We collect here the defect formation energy and density of states near the Fermi level of 12 point defects in crystals that contain ruthenium. PBEsol calculations in VASP 6.6.1 provide every value.

| crystal | crystal structure | defect | defect formation energy (eV) | DOS within 0.4 eV of the Fermi level (states/eV per atom) |
|---|---|---|---|---|
| RuRe | R-3m | Ru-on-Re antisite, cell of 32 atoms | −0.02 | 0.96 |
| PtRu2 | Immm | Pt vacancy, cell of 26 atoms | 2.74 | 0.96 |
| Al8Cu2PtRu | C222 | Al vacancy (next to 11 Al, 2 Cu, 1 Pt and 1 Ru), cell of 35 atoms | 1.71 | 0.41 |
| ZrRuAs | P-62m | Ru-on-Zr antisite, cell of 27 atoms | 2.81 | 0.57 |
| RuMo | WC type | Ru-on-Mo antisite, +1.6% biaxial strain in the (0001) plane, cell of 36 atoms | −0.57 | 0.99 |
| Ru3Re | P6_3/mmc | Re vacancy, cell of 23 atoms | 3.80 | 0.89 |
| PtRuO4 | Cmmm | Pt vacancy, cell of 23 atoms | 2.24 | 0.55 |
| NbRuO4 | Cmmm | Ru vacancy, cell of 23 atoms | 0.84 | 0.57 |
| NbIrRu2 | P4/mmm | Ru-on-Ir antisite, cell of 32 atoms | 0.84 | 0.91 |
| TaCo2Ru | P4/mmm | Ru-on-Ta antisite, cell of 32 atoms | 1.78 | 1.09 |
| NiPd2RuGe2 | P-4m2 | Ni vacancy, cell of 23 atoms | 0.12 | 0.53 |
| Al4CuRu | P4/mmm | Al interstitial, cell of 25 atoms | 0.77 | 0.41 |

Knowing the defect formation energy of a crystal here tells little about its density of states near the Fermi level.